Values of density and volume per atom across crystals that contain titanium

This table holds the density and volume per atom for 6 crystals that contain titanium. None of it is measured: the numbers were computed with PBE+U, using VASP 6.6.1. Keep in mind that the mean atomic mass is fixed by the formula and is not an output of the calculations. Whether all of these crystals can be made is not something these calculations reveal. Some of them exist only on paper.

\begin{tabular}{lrrr}
\hline
crystal & mean atomic mass (u) & density (g/cm³) & volume per atom (Å³) \\
\hline
TiSi3O8 (Cmmm) & 21.7 & 4.10 & 8.774 \\
CaTiO3 (P4mm) & 27.2 & 3.71 & 12.162 \\
Ti2Ge3SnO9 (P4/mmm) & 38.4 & 5.11 & 12.486 \\
Zr2HfTiO8 (P-42m) & 44.7 & 6.71 & 11.071 \\
BaSrTiSnO6 (F-43m) & 48.8 & 5.93 & 13.651 \\
BaTiSnPbO6 (F-43m) & 60.7 & 7.41 & 13.605 \\
\hline
\end{tabular}

Where the mean atomic mass is higher, the volume per atom is usually larger too. Take Zr2HfTiO8 (mean atomic mass 44.7 u, volume per atom 11.071 Å³) and CaTiO3 (mean atomic mass 27.2 u, volume per atom 12.162 Å³). The first has the higher mean atomic mass, but its volume per atom is smaller, which goes against the trend. If we take only the 3 crystals that contain tin, the volume per atom averages 13.247 Å³. Over the remaining crystals it averages 10.669 Å³.